Films that contain oxygen: band gap and electron affinity

The table lists the band gap and electron affinity of 16 films that contain oxygen, all calculated with PBE in CP2K. The geometries were taken from an earlier relaxation with PBEsol, a method different from the one used here.

| crystal | crystal structure | film | band gap (eV) | electron affinity (eV) |
|---|---|---|---|---|
| Y2Si2O7(110) | C2/m | 16.1 Å | 4.35 | 1.982 |
| BaSeO3(010) | P2_1/m | 8.5 Å | 3.57 | 2.391 |
| Sc2TiSiO7(010) | Cm | 8.7 Å | 3.89 | 2.472 |
| ScAlO3(001) | Pnma | 7.4 Å | 3.73 | 2.873 |
| Mg3Cd2O5(010) | Immm | 8.9 Å | 1.64 | 3.402 |
| ZrTiO4(100) | I-4m2 | 3.9 Å | 3.61 | 3.591 |
| ZrHfO4(100) | P2_1 | 15.1 Å | 3.50 | 3.665 |
| MgTi2O5(001) | Cmcm | 10.0 Å | 2.21 | 3.916 |
| Ga2O3(0001) | R-3c | 13.4 Å | 2.79 | 4.191 |
| TiWO4(001) | P2_1/c | 9.8 Å | 0.16 | 4.598 |
| Ge2N2O(010) | Cmc2_1 | 5.8 Å | 1.70 | 4.651 |
| ZnO(10-10) | wurtzite | 8.4 Å | 1.07 | 4.738 |
| Cd2SnO4(010) | Pbam | 5.0 Å | 0.91 | 4.738 |
| AlGaO3(001) | C2/m | 22.2 Å | 1.96 | 4.829 |
| Zr5S2O8(101) | – | 15 Å, S at the surface | 2.24 | 5.005 |
| SiGeO4(001) | P-42_1m | 16.7 Å | 0.93 | 5.352 |

Of the crystals in the table, SiGeO4(001) has the largest electron affinity, at 5.352 eV, while Y2Si2O7(110) has the smallest, at 1.982 eV. The electron affinity and the band gap largely run against each other: a larger electron affinity usually comes with a smaller band gap. Zr5S2O8(101) and TiWO4(001) provide a counterexample. The electron affinity of Zr5S2O8(101) is larger (5.005 eV against 4.598 eV), but the band gap of Zr5S2O8(101) is larger (2.24 eV against 0.16 eV). Ga2O3(0001) and Mg3Cd2O5(010) likewise break the trend: Ga2O3(0001) has the larger electron affinity (4.191 eV against 3.402 eV), yet its band gap of 2.79 eV is larger than the 1.64 eV found for Mg3Cd2O5(010).